### Values of lattice parameter a, density and band gap for crystals of space group Imma that contain aluminium

Each row holds one of 14 crystals of space group Imma that contain aluminium. The columns give lattice parameter a, density and band gap. The values come from calculations with r2SCAN in the unnamed plane-wave code.

\begin{tabular}{lrrr}
\hline
crystal & a (Å) & density (g/cm³) & band gap (eV) \\
\hline
TiAlCu & 4.95 & 5.293 & 0.00 \\
AlCuMo & 4.77 & 7.674 & 0.00 \\
AlCuW & 4.78 & 11.391 & 0.00 \\
TbAl4 & 4.42 & 4.737 & 0.00 \\
TaAlCu & 4.91 & 10.496 & 0.00 \\
LuZr2AlO7 & 7.07 & 6.241 & 1.62 \\
Al3O4 & 5.48 & 3.614 & 0.00 \\
ScAlGa & 5.28 & 4.489 & 0.00 \\
Na2AlNiF7 & 7.01 & 3.417 & 3.36 \\
ScZnAlO4 & 5.84 & 4.491 & 4.04 \\
ZnAlGaO4 & 5.76 & 5.436 & 3.93 \\
MgAlGaO4 & 5.77 & 4.433 & 4.79 \\
YAl4 & 4.44 & 3.462 & 0.00 \\
ZnAlInO4 & 5.90 & 5.816 & 2.80 \\
\hline
\end{tabular}

Of the crystals in the table, LuZr2AlO7 has the largest lattice parameter a, at 7.07 Å. The smallest lattice parameter a belongs to TbAl4, at 4.42 Å. In most pairs of crystals, the one with the larger band gap also has the larger lattice parameter a. The tendency fails for MgAlGaO4 and LuZr2AlO7. The band gap is 4.79 eV for MgAlGaO4 and 1.62 eV for LuZr2AlO7. The lattice parameter a is 5.77 Å for MgAlGaO4 and 7.07 Å for LuZr2AlO7, so that of MgAlGaO4 is smaller. ScZnAlO4 and Na2AlNiF7 form another exception. ScZnAlO4 has the larger band gap of the two, at 4.04 eV against 3.36 eV. Its lattice parameter a, however, is smaller than that of Na2AlNiF7, at 5.84 Å against 7.01 Å. Averaged over the 6 crystals that contain oxygen, the lattice parameter a is 5.97 Å. Averaged over the others, it is 5.07 Å.